**Computed lattice parameter c and minimum direct gap, crystals of space group C222_1 that contain oxygen**

The table below lists the lattice parameter c and minimum direct gap of 6 crystals of space group C222_1 that contain oxygen, which I calculated with PBEsol in Quantum ESPRESSO 7.5.

\begin{tabular}{lrr}
\hline
crystal & c (Å) & minimum direct gap (eV) \\
\hline
Na2ZnGeO4 & 7.33 & 2.743 \\
SnSiO4 & 7.47 & 3.003 \\
SiGeO4 & 7.00 & 4.366 \\
GaPO4 & 6.92 & 4.579 \\
AlPO4 & 7.04 & 5.536 \\
SiO2 & 8.31 & 5.617 \\
\hline
\end{tabular}

I see no clear relation between minimum direct gap and lattice parameter c in this table. Among the entries, 3 crystals contain silicon. Their mean lattice parameter c is 7.59 Å, while the others average 7.10 Å. I get the largest lattice parameter c for SiO2, at 8.31 Å, and the smallest lattice parameter c for GaPO4, at 6.92 Å.